### Calculated band gap and effective electron mass: crystals that contain zinc

Calculated band gap and effective electron mass of 14 crystals that contain zinc are given below. Method: PBE. Program: FLEUR. Structures: relaxed with PBEsol prior to these calculations.

| crystal | band gap (eV) | electron mass (mₑ) |
|---|---|---|
| Zn2HgTe3 (P6_3mc) | 0.34 | 0.041 |
| MgZn2Se3 (P3m1) | 1.56 | 0.127 |
| ZnO (zinc blende) | 0.72 | 0.133 |
| Zn3SeS2 (P3m1) | 1.62 | 0.152 |
| MgZn2CdO4 (I-42m) | 0.91 | 0.181 |
| MgZn2CdS4 (P3m1) | 1.78 | 0.187 |
| Mg2ZnCdS4 (R-3m) | 1.34 | 0.284 |
| Mg2ZnO3 (Immm) | 2.91 | 0.301 |
| CaMgZnO3 (P3m1) | 1.91 | 0.305 |
| MgZnSiSnO6 (R3) | 2.65 | 0.307 |
| CaZn2P2 (P-3m1) | 0.81 | 0.332 |
| ZnCdH2F2 (Cmmm) | 0.95 | 0.343 |
| Sr2ZnN2 (I4/mmm) | 0.86 | 0.345 |
| Zn4PbS5 (R3m) | 0.72 | 0.968 |

Effective electron mass and band gap show no clear relation in this table. Zn4PbS5 has the largest effective electron mass in the table (0.968 mₑ), Zn2HgTe3 the smallest (0.041 mₑ).